# Calculated maximum zone-centre phonon frequency without LO shift, elastic constant C13 and elastic constant C33 of crystals that contain titanium

Listed here are the maximum zone-centre phonon frequency without LO shift, elastic constant C13 and elastic constant C33 of 8 crystals that contain titanium, each value calculated with PET-OMat-S in UPET.

| crystal | max. phonon at Γ, no LO shift (cm⁻¹) | C13 (GPa) | C33 (GPa) |
|---|---|---|---|
| CaTiGa4 (P6/mmm) | 222.21 | 36.08 | 78.1 |
| Ti7Nb2 (P-6m2) | 246.64 | 57.57 | 231.4 |
| MgTiN2 (P3m1) | 679.00 | 66.90 | 394.8 |
| Ti2V2Si4As3P (I4mm) | 474.79 | 74.60 | 258.0 |
| Ti2TaCo8Mo (P3m1) | 369.89 | 109.40 | 318.5 |
| Ti2AlRh (P4/mmm) | 306.09 | 112.35 | 175.4 |
| Ti2Mo2CN (I-4m2) | 724.70 | 123.18 | 237.9 |
| ZrTi2Nb2N5 (R3m) | 547.79 | 214.25 | 386.4 |

I find that a higher elastic constant C33 usually goes with a higher maximum zone-centre phonon frequency without LO shift here. I note Ti2TaCo8Mo and Ti2Mo2CN as one departure from the rule. The elastic constant C33 of Ti2TaCo8Mo (318.5 GPa) is higher than that of Ti2Mo2CN (237.9 GPa), and still its maximum zone-centre phonon frequency without LO shift, 369.89 cm⁻¹, is lower than 724.70 cm⁻¹.

The 3 crystals that contain nitrogen have a mean maximum zone-centre phonon frequency without LO shift of 650.50 cm⁻¹, the others one of 323.92 cm⁻¹. The maximum zone-centre phonon frequency without LO shift ranges from 222.21 cm⁻¹ for CaTiGa4 to 724.70 cm⁻¹ for Ti2Mo2CN.

Whether all of these crystals can actually be made is not settled by calculations like these, and some exist only on paper.